Crystals with the rock-salt structure: density and volume per atom

We use ABINIT 10.8.3 with PBEsol to calculate the density and volume per atom of 10 crystals with the rock-salt structure. The table shows the results. We do not calculate the mean atomic mass. We take it from the formula of each crystal.

<table>
<tr><th>crystal</th><th>mean atomic mass (u)</th><th>density (g/cm³)</th><th>volume per atom (Å³)</th></tr>
<tr><td>AlN</td><td>20.49</td><td>4.1</td><td>8.27</td></tr>
<tr><td>CoO</td><td>37.47</td><td>6.8</td><td>9.09</td></tr>
<tr><td>TiC</td><td>29.94</td><td>5.0</td><td>9.90</td></tr>
<tr><td>TbN</td><td>86.47</td><td>9.9</td><td>14.45</td></tr>
<tr><td>CeO</td><td>78.06</td><td>8.6</td><td>14.99</td></tr>
<tr><td>SnS</td><td>75.38</td><td>5.3</td><td>23.51</td></tr>
<tr><td>LaS</td><td>85.48</td><td>5.8</td><td>24.40</td></tr>
<tr><td>CeAs</td><td>107.52</td><td>7.0</td><td>25.37</td></tr>
<tr><td>YSb</td><td>105.33</td><td>6.1</td><td>28.63</td></tr>
<tr><td>CeSb</td><td>130.94</td><td>7.1</td><td>30.45</td></tr>
</table>

- Of all the crystals here, CeSb shows the largest volume per atom, at 30.45 Å³, while AlN shows the smallest volume per atom, at 8.27 Å³.
- The mean atomic mass and the volume per atom mostly rise together: a higher mean atomic mass usually comes with a larger volume per atom.
- The trend breaks for TbN and SnS. Although the mean atomic mass of TbN is higher (86.47 u, compared with 75.38 u for SnS), the volume per atom of TbN is smaller (14.45 Å³, compared with 23.51 Å³).
- The mean atomic mass is almost the same for TbN (86.47 u) and LaS (85.48 u). Their volumes per atom, 14.45 Å³ and 24.40 Å³, are clearly different.